Listed here are 12 crystals that contain arsenic with their density and formation energy, all calculated at the PBE level using VASP. The densities here may be slightly low, since PBE usually gives volumes slightly larger than measured.

| crystal | structure | density (g/cm³) | formation energy (eV/atom) |
|---|---|---|---|
| K2NaAlAsP | Ima2 | 2.41 | -0.570 |
| NbAsO4 | Pmn2_1 | 3.74 | -1.966 |
| Al3BAs2N2 | Pmm2 | 3.88 | -0.304 |
| In7AsP6 | Imm2 | 4.70 | -0.233 |
| In4AsP3 | Cm | 4.79 | -0.225 |
| Al2In3BAs6 | Cm | 4.84 | -0.135 |
| Al2GaIn3Sb4As2 | Cm | 4.95 | -0.171 |
| In2AsP | Pmm2 | 4.97 | -0.230 |
| GaInAs2 | Cm | 5.20 | -0.269 |
| LiFeAs | P4/nmm | 5.23 | -0.440 |
| Ba4Zn2Bi2AsP | Cm | 5.83 | -0.822 |
| GaCo2As | P2_1 | 8.64 | -0.202 |

We see no obvious link between density and formation energy in this set. The highest density belongs to GaCo2As (8.64 g/cm³), the lowest density to K2NaAlAsP (2.41 g/cm³).